Point defects in crystals that contain nickel and their calculated distance to the site's neighbours and change in volume per atom

For 9 point defects in crystals that contain nickel, the distance to the site's neighbours and change in volume per atom were obtained from PET-MAD-S 1.6 calculations in UPET and are collected in the following table.

| crystal | crystal structure | defect | mean distance to neighbours (Å) | change in volume (%) |
|---|---|---|---|---|
| ThNi2Ge2 | I4/mmm | 25% Sb, +0.75% biaxial strain in the (001) plane | 2.57 | 3.442 |
| NiPdSi2 | P2_1/m | Sb-doped, cell of 32 atoms | 2.57 | 2.535 |
| ScNi | P4/mmm | 25% Pt, +3% biaxial strain in the (001) plane | 2.95 | 2.442 |
| NiS | NiAs type | 16.7% Cu | 2.49 | 2.175 |
| Ni3S2 | R32 | 12.5% Cl, −3% biaxial strain in the (0001) plane | 2.34 | 0.940 |
| NiPtGe | Pmmn | 8.33% Cu | 2.68 | 0.436 |
| Al5Ni | C2/m | 5% Ge, +4.5% biaxial strain in the (001) plane | 2.84 | 0.185 |
| Ni4W | I4/m | 16.7% Mo | 2.53 | -0.050 |
| YNiBi | I-4m2 | Se-doped, +2% biaxial strain in the (001) plane, cell of 24 atoms | 2.84 | -0.759 |

The distance to the site's neighbours ranges from 2.34 Å for Ni3S2 with 12.5% Cl to 2.95 Å for ScNi with 25% Pt. No consistent trend linking the distance to the site's neighbours to the change in volume per atom can be identified from the values listed.